Tabulated are calculated electron affinity and band gap (r2SCAN, the unnamed code) for 7 films with (100) faces.

| crystal | crystal structure | film | electron affinity (eV) | band gap (eV) |
|---|---|---|---|---|
| KLaHf2O6(100) | I-42m | 5.7 Å | 1.30 | 4.2 |
| Sc2O3(100) | C2/m | 11.3 Å | 2.53 | 4.3 |
| GaAlN2(100) | P-4m2 | 7.9 Å | 3.44 | 2.3 |
| KLaTi2O6(100) | I-42m | 10.9 Å | 3.61 | 2.8 |
| Al4GaSb5(100) | Imm2 | 4.3 Å | 3.66 | 1.7 |
| Cu2GeS3(100) | Imm2 | 7.5 Å | 4.96 | 0.3 |
| MgBi2O6(100) | P4_2/mnm | 4.9 Å | 6.98 | 1.2 |

Crystals with a larger electron affinity mostly have a smaller band gap. Counter to this, the band gap of Sc2O3(100) (4.3 eV) is larger than that of KLaHf2O6(100) (4.2 eV), although Sc2O3(100) has the larger electron affinity (2.53 eV against 1.30 eV).